# Calculated band gap and effective electron mass of crystals of space group I4/mmm

Using VASP at the r2SCAN level, we calculated the band gap and effective electron mass of 10 crystals of space group I4/mmm. The table summarizes the results.

<table>
<tr><th>crystal</th><th>band gap (eV)</th><th>electron mass (mₑ)</th></tr>
<tr><td>Rb2CaH4</td><td>3.775</td><td>0.8</td></tr>
<tr><td>Cs2Pb2Br5Cl</td><td>2.066</td><td>0.2</td></tr>
<tr><td>Li2Ta2CdO7</td><td>2.466</td><td>0.7</td></tr>
<tr><td>Sc2SO2</td><td>2.167</td><td>5.0</td></tr>
<tr><td>In2Sn3O6</td><td>0.401</td><td>0.4</td></tr>
<tr><td>Cs2SnPbBr4Cl2</td><td>1.329</td><td>0.2</td></tr>
<tr><td>Rb2HgF4</td><td>2.351</td><td>0.6</td></tr>
<tr><td>La2MgO4</td><td>2.875</td><td>0.6</td></tr>
<tr><td>Na2HgS2</td><td>1.939</td><td>0.4</td></tr>
<tr><td>Cs2Pb2I5Br</td><td>1.733</td><td>0.2</td></tr>
</table>

A mean effective electron mass of 1.7 mₑ is found for the 4 crystals that contain oxygen, against 0.4 mₑ for all others. Crystals with a larger effective electron mass tend to have a larger band gap as well. Sc2SO2 departs from this trend: its effective electron mass of 5.0 mₑ exceeds the 0.6 mₑ of La2MgO4, yet its band gap of 2.167 eV is smaller than the 2.875 eV of La2MgO4. Another counterexample involves In2Sn3O6 and Cs2Pb2Br5Cl. Although In2Sn3O6 has the larger effective electron mass of the two (0.4 mₑ against 0.2 mₑ), its band gap of 0.401 eV is smaller than the value of 2.066 eV for Cs2Pb2Br5Cl.

These results say nothing about the synthesis of the crystals, and several of them exist only as computed structures.